revTPSS calculations in VASP 6.6.1 give the densities of states near the Fermi level of the 17 crystals that contain silicon listed here. These calculations use structures previously relaxed with PBEsol. The mean atomic mass needs no calculation beyond the formula.

```
crystal             DOS within 0.2 eV of the Fermi level (states/eV per atom)  mean atomic mass (u)
W2Si3C5 (P3m1)                                                          0.346                    51
WMoSi (P3m1)                                                            0.775                   103
Li4ZnAg2Si (R3m)                                                        0.255                    42
TiPt4Si3 (Pm)                                                           0.343                   114
HfTiSi2 (Pmc2_1)                                                        0.262                    71
YNbSi4 (I4/mmm)                                                         0.555                    49
CoNi3SiGe3 (Pm)                                                         0.289                    60
ZrTi2VSi4 (Pmm2)                                                        0.542                    44
MgNi2Si (P6_3/mmc)                                                      0.534                    42
ZrVSi2 (Pmc2_1)                                                         0.612                    50
CdNi2Si (P6_3/mmc)                                                      0.481                    64
Ti2TaVSi4 (Pmm2)                                                        0.562                    55
HfNi2PtSi4 (Pm)                                                         0.402                    75
Zn2Si2C3 (R3m)                                                          0.158                    32
Zr2HfTiSi4 (Pm)                                                         0.260                    65
Si3Ge3Sn4 (R3m)                                                         0.121                    78
TiMoSi2 (P2_1/m)                                                        0.525                    50
```

The density of states near the Fermi level does not follow the mean atomic mass in any clear way here.